### A table of mean nearest-neighbour distance and band gap for crystals of space group Pmc2_1

All the values in the table below come from calculations, not measurements: LDA in GPAW was used to work out the mean nearest-neighbour distance and band gap of 15 crystals of space group Pmc2_1.

\begin{tabular}{lrr}
\hline
crystal & mean nearest-neighbour distance (Å) & band gap (eV) \\
\hline
NiPtSi2 & 2.3009 & 0.0 \\
MgZnO2 & 1.9398 & 2.2 \\
Ni3PtGe4 & 2.3352 & 0.0 \\
Ni2SiGe & 2.2683 & 0.0 \\
GaInP2 & 2.3935 & 1.0 \\
NiPdSiGe & 2.3299 & 0.0 \\
NiPtGe2 & 2.3721 & 0.0 \\
ZrHfPb2S6 & 2.5447 & 0.9 \\
GaAlP2 & 2.3488 & 1.3 \\
Zn2SeS & 2.3188 & 1.7 \\
ZrTiSi2 & 2.5110 & 0.0 \\
MgZnSe2 & 2.4416 & 1.8 \\
Cs2GePbI6 & 3.1536 & 2.0 \\
CoNiSiGe & 2.2616 & 0.0 \\
PdIrSi2 & 2.3940 & 0.0 \\
\hline
\end{tabular}

In this table, the mean nearest-neighbour distance and the band gap show no clear relation to each other.